For each of 9 crystals of space group I4/mcm, the table gives the density, elastic constant C11 and bulk modulus as calculated with PBEsol in the unnamed plane-wave code.

```
crystal	density (g/cm³)	C11 (GPa)	bulk modulus (GPa)
RbInS2	4.119	45.40	25
Th2InH4	10.099	186.07	104
KInS2	3.657	47.86	26
Th2Zn	11.414	109.40	76
Th2AlH4	8.939	181.91	105
Hf2Co	13.283	197.82	143
CsInS2	4.426	41.79	24
In2Rh	9.422	137.74	94
SrTiO3	5.184	319.89	182
```

Crystals with a higher elastic constant C11 tend to have a higher bulk modulus. A deviation: Th2InH4 has elastic constant C11 186.07 GPa and bulk modulus 104 GPa, while Th2AlH4 has elastic constant C11 181.91 GPa and bulk modulus 105 GPa. Although the elastic constant C11 of Th2InH4 is higher, its bulk modulus is lower. The elastic constant C11 decreases steadily down the group: KInS2 47.86 GPa, RbInS2 45.40 GPa, CsInS2 41.79 GPa. The elastic constant C11 ranges from 41.79 GPa for CsInS2 to 319.89 GPa for SrTiO3.